We calculated the Poisson's ratio, effective hole mass and volume per atom of 19 crystals of four elements with LDA in the unnamed plane-wave code and give the results in the table. Unlike the other columns, the mean atomic mass comes from the formula, not from the calculations.

```
crystal,Poisson's ratio,hole mass (mₑ),mean atomic mass (u),volume per atom (Å³)
Mg2HgSeS2 (Cm),0.370,0.42,65,23.75
HfCd2SnO6 (C2/m),0.364,1.89,62,12.02
Li3PSe3S (Cm),0.363,0.91,40,20.57
Li3PSe2S2 (Fmm2),0.358,0.95,34,19.78
ScAlGa2Se6 (R3),0.347,0.79,69,21.12
ZnCd2Te2Se (Imm2),0.345,0.13,104,28.83
HfTi2Pb3O9 (Cm),0.345,0.50,69,12.57
LaScNb2O8 (C2),0.344,1.90,41,11.83
CsPbBrCl2 (P4/mmm),0.339,0.13,98,35.39
CsPbBr2Cl (P4/mmm),0.337,0.12,107,36.99
Zn2HgSeS2 (Cm),0.337,0.19,79,21.33
Ti2Pt2SiGe (P-4m2),0.328,0.71,98,16.57
Zn6TeSe3S2 (P3m1),0.311,0.26,68,21.40
Mg2SiGeAs4 (I-4),0.310,0.20,56,23.30
Zn4TeSe2S (I-42m),0.307,0.26,72,21.99
ScAlGa2O6 (R3),0.305,1.97,31,9.59
Sc2AlInO6 (R3),0.299,1.77,33,10.65
CaBiAsO6 (P312),0.293,3.45,47,12.62
LiBiSO (P4/nmm),0.269,0.86,66,15.57
```

The Poisson's ratio is highest for Mg2HgSeS2 (0.370) and lowest for LiBiSO (0.269). Sorted by Poisson's ratio, the crystals show no clear pattern in their volumes per atom. Compare ZnCd2Te2Se and LaScNb2O8. Their Poisson's ratios nearly match (0.345 against 0.344), while their volumes per atom are clearly apart (28.83 Å³ against 11.83 Å³).